## Sheets that contain iodine: calculated band gap and energy above the bulk

The table lists the band gap and energy above the bulk of 15 sheets that contain iodine, calculated with PBE+D3(BJ) in GPAW.

```
crystal            form  band gap (eV)  energy above the bulk (J/m²)
MoPI           2 layers            0.0                          1.29
PdPtAsI        3 layers            0.0                          0.79
Be2PI      single layer            1.6                          0.40
NiICl          3 layers            0.0                          0.33
Al2GePbI2  single layer            0.0                          0.32
ZrTiI2N2   single layer            0.5                          0.30
Ni2CuI6        2 layers            0.0                          0.30
CrI3           2 layers            1.2                          0.28
GaCuI4         2 layers            0.0                          0.27
MgCdI4         2 layers            2.3                          0.22
SbI3           2 layers            2.1                          0.22
BiI3           3 layers            2.4                          0.22
CaMg2I6    single layer            3.7                          0.21
Bi2I5Br        2 layers            2.3                          0.20
Sb2I3Cl3   single layer            2.4                          0.19
```

In this table, the energy above the bulk tends to fall as the band gap rises. Be2PI has a larger band gap than GaCuI4 (1.6 eV against 0.0 eV), yet its energy above the bulk is higher: 0.40 J/m² against 0.27 J/m².